### Work function and density of states near the Fermi level of films that contain platinum: calculated values

The table lists the work function and density of states near the Fermi level of 8 films that contain platinum, as calculated with r2SCAN+rVV10 in VASP 6.6.1. Before the values were calculated, the structures were relaxed with PBEsol.

\begin{tabular}{lrrrr}
\hline
crystal & crystal structure & film & work function (eV) & DOS within 0.2 eV of the Fermi level (states/eV per atom) \\
\hline
TiPt4Si2Ge(100) & – & 10 Å, Ti at the surface & 4.6 & 0.43 \\
CoPtO2(11-20) & R-3m & 8.4 Å & 4.7 & 0.38 \\
Cu3Pt(010) & C2/m & 6.8 Å & 4.6 & 0.37 \\
YPt(010) & Pnma & 4.5 Å & 3.5 & 0.56 \\
CoNi2PtSi4(001) & P2\_1/m & 7.7 Å & 5.2 & 0.43 \\
ZnPt3(111) & Cu3Au type & 6.7 Å & 5.3 & 0.90 \\
Al4Ni3Pt(110) & P4/mmm & 8.2 Å & 4.9 & 0.41 \\
Pt2Si(10-10) & P-62m & 5.6 Å & 5.3 & 0.36 \\
\hline
\end{tabular}

The work function does not follow the density of states near the Fermi level in any clear way here.